### Calculated volume per atom, effective hole mass and band gap for crystals that contain zinc

Listed here are the volume per atom, effective hole mass and band gap of 8 crystals that contain zinc. All values were obtained from PBEsol calculations run in Quantum ESPRESSO.

| crystal | volume per atom (Å³) | hole mass (mₑ) | band gap (eV) |
|---|---|---|---|
| ZnAl2SiN4 (Pm) | 10.4 | 0.9 | 2.41 |
| Hf4Zn3SnO12 (Im-3) | 11.9 | 5.7 | 3.57 |
| Mg6ZnS7 (R-3m) | 17.1 | 0.8 | 1.84 |
| Zn3Cd3SeS5 (P3m1) | 22.4 | 0.3 | 1.13 |
| Zn3HgSe4 (Pm) | 23.8 | 0.1 | 0.40 |
| MgZn2CdTe4 (Pm) | 30.8 | 0.2 | 1.01 |
| ZnPb3Se4 (P3m1) | 32.4 | 0.5 | 0.66 |
| ZnCdSnTe3 (P3m1) | 34.8 | 0.4 | 0.46 |

In terms of band gap, Hf4Zn3SnO12 comes out on top with 3.57 eV, and Zn3HgSe4 at the bottom with 0.40 eV. Volume per atom and band gap run roughly against each other: the crystals with a larger volume per atom mostly have a smaller band gap. A counterexample is given by ZnPb3Se4 and Zn3HgSe4. Although ZnPb3Se4 has the larger volume per atom (32.4 Å³ against 23.8 Å³), a larger band gap is obtained for it (0.66 eV against 0.40 eV). The 3 crystals that contain selenium have a mean band gap of 0.73 eV. For the remaining crystals it is 1.86 eV.